The table below lists the density, lattice parameter b and mean nearest-neighbour distance of 6 crystals of space group P2/m, calculated with PBEsol+D3 in SIESTA. No calculation was needed for the mean atomic mass, which is obtained from the formula.

```
crystal  density (g/cm³)   b (Å)  mean nearest-neighbour distance (Å)  mean atomic mass (u)
MgPb3I8            5.978  4.3692                                 3.09                   138
MgZnI4             5.243  4.0414                                 2.85                   100
AsPTe3             6.215  3.9892                                 2.81                    98
MgZnBr4            4.592  3.7448                                 2.62                    68
MgCdCl4            3.398  3.7094                                 2.54                    46
MgZnCl4            3.083  3.5609                                 2.47                    39
```

The order of the crystals by mean nearest-neighbour distance and by mean atomic mass is identical throughout the table.